Below are 9 crystals of three elements, each with its Debye temperature, mean nearest-neighbour distance, band gap and bulk modulus as calculated with LAK in VASP.

| crystal | structure | elastic Debye temperature (K) | mean nearest-neighbour distance (Å) | band gap (eV) | bulk modulus (GPa) |
|---|---|---|---|---|---|
| ScIn3N4 | Pm-3m | 533.2 | 2.3343 | 0.794 | 173.2 |
| SnPbO3 | cubic perovskite | 441.8 | 2.2188 | 2.383 | 167.5 |
| Al4AsP3 | P-43m | 534.8 | 2.3981 | 2.062 | 86.0 |
| Al3As2P | I-4m2 | 463.6 | 2.4377 | 2.201 | 77.7 |
| Al4As3P | Pmm2 | 452.5 | 2.4347 | 2.051 | 77.4 |
| Ca2TeSe | P4/mmm | 303.3 | 3.1128 | 2.408 | 46.6 |
| BaHF | half-Heusler | 286.1 | 2.7291 | 3.932 | 45.8 |
| LiSrH3 | cubic perovskite | 597.0 | 2.0667 | 2.646 | 45.4 |
| Ba4Se3S | Pm-3m | 226.2 | 3.3290 | 2.581 | 40.6 |

Of all entries, ScIn3N4 reaches the highest bulk modulus (173.2 GPa), while Ba4Se3S shows the lowest (40.6 GPa). Crystals with a higher bulk modulus mostly have a smaller band gap. The tendency does not hold between SnPbO3 and Al4As3P: the bulk modulus is 167.5 GPa for SnPbO3 and 77.4 GPa for Al4As3P, but the band gap is 2.383 eV for SnPbO3 and 2.051 eV for Al4As3P, so SnPbO3 has the larger band gap. The bulk modulus hardly separates BaHF (45.8 GPa) from LiSrH3 (45.4 GPa), while the band gap does: 3.932 eV against 2.646 eV.